Crystals that contain nitrogen: bulk modulus, maximum zone-centre phonon frequency without LO shift and Young's modulus

Using MACE and MACE-MPA-0, the bulk modulus, maximum zone-centre phonon frequency without LO shift and Young's modulus were calculated for 13 crystals that contain nitrogen, as listed in the table below.

\begin{tabular}{lrrr}
\hline
crystal & bulk modulus (GPa) & max. phonon at Γ, no LO shift (cm⁻¹) & Young's modulus (GPa) \\
\hline
AcN (wurtzite) & 56.56 & 352 & 35.9 \\
YN (P6\_3/mmc) & 104.34 & 406 & 128.2 \\
AlGaPN (Pmm2) & 100.71 & 498 & 116.6 \\
Li3FeN2 (Ibam) & 93.76 & 530 & 142.0 \\
TiNbN2 (Imma) & 283.30 & 575 & 316.4 \\
TaNb5N6 (P-6) & 328.79 & 582 & 272.3 \\
YSc4N5 (C2/m) & 179.18 & 613 & 348.4 \\
HfMo5N6 (P-31m) & 374.37 & 623 & 444.0 \\
CrMo7N8 (Pmm2) & 403.11 & 659 & 521.7 \\
Ti3CN2 (C2/c) & 284.23 & 684 & 498.6 \\
YAl2GaN4 (Pm) & 150.22 & 702 & 148.7 \\
AlIn6BN8 (P-42m) & 132.46 & 715 & 151.0 \\
GeSn2N4 (Pm) & 129.71 & 766 & 98.7 \\
\hline
\end{tabular}

Of all the crystals listed, CrMo7N8 comes out with the highest Young's modulus (521.7 GPa), while AcN has the lowest (35.9 GPa). A higher bulk modulus tends to come with a higher Young's modulus in this table. GeSn2N4 and Li3FeN2 go against this: GeSn2N4 has a bulk modulus of 129.71 GPa and Li3FeN2 one of 93.76 GPa, but the Young's modulus is 98.7 GPa for GeSn2N4 and 142.0 GPa for Li3FeN2, so that of GeSn2N4 is lower. For the 3 crystals that contain aluminium, the mean Young's modulus is 138.8 GPa, while the other crystals average 280.6 GPa.